For each of 11 sheets that contain tantalum the table gives work function, mean nearest-neighbour distance and energy above the bulk from LDA calculations run in SIESTA.

| crystal | form | work function (eV) | mean nearest-neighbour distance (Å) | energy above the bulk (J/m²) |
|---|---|---|---|---|
| TaNbPdS6 | single layer | 5.81 | 2.39 | 0.32 |
| Ta2PdS6 | single layer | 5.77 | 2.38 | 0.32 |
| TaNbO4 | single layer | 7.17 | 2.01 | 0.33 |
| TaSnS4 | 2 layers | 5.76 | 2.46 | 0.33 |
| TaSbSe4 | 3 layers | 5.65 | 2.60 | 0.35 |
| TaSnSe4 | 3 layers | 5.62 | 2.59 | 0.36 |
| TaPtSeS3 | single layer | 5.09 | 2.41 | 0.37 |
| HfTaSe4 | 4 layers | 5.16 | 2.60 | 0.38 |
| TaMoS4 | single layer | 6.12 | 2.41 | 0.39 |
| TaWS4 | 2 layers | 5.93 | 2.41 | 0.39 |
| TaMoSe4 | single layer | 5.72 | 2.55 | 0.42 |

A larger work function generally goes with a smaller mean nearest-neighbour distance here, though not in every case. The tendency fails for TaSbSe4 compared with TaPtSeS3. Its work function is larger (5.65 eV against 5.09 eV), but its mean nearest-neighbour distance is larger (2.60 Å against 2.41 Å).